**Calculated maximum instantaneous d-shell moments for crystals that contain oxygen**

For 11 crystals that contain oxygen, the maximum instantaneous d-shell moments were calculated with PBEsol+DMFT using w2dynamics 1.1.5 on the bands of Quantum ESPRESSO 7.5, and the results are collected in the table below. Prior to these calculations, all structures had been relaxed using PBEsol. The DMFT results are for the paramagnetic state at 600 K. Of the quantities tabulated, only the mean atomic mass is obtained from the formula rather than calculated.

```
crystal                    mean atomic mass (u)  max. instantaneous moment of a d shell (μB)
VPbO2 (R-3m)                               72.5                                          2.2
Ba2NiPtO6 (P3m1)                           62.4                                          1.2
GdYCuO4 (Cmcm)                             53.4                                          0.8
NdCuO3 (cubic perovskite)                  51.2                                          0.9
VSnO2 (R-3m)                               50.4                                          2.2
VWO4 (Pmn2_1)                              49.8                                          2.0
La2MgMnO6 (R-3)                            45.3                                          3.1
ZnCuO2 (P4/mmm)                            40.2                                          1.0
CuO (rock salt)                            39.8                                          1.0
Mg2VO3 (C2/m)                              24.6                                          3.0
Li3NbO4 (I-42m)                            22.2                                          1.4
```

The largest maximum instantaneous d-shell moment in the table belongs to La2MgMnO6 (3.1 μB). The smallest maximum instantaneous d-shell moment belongs to GdYCuO4 (0.8 μB). The mean atomic mass and the maximum instantaneous d-shell moment do not appear to be related in any consistent way here.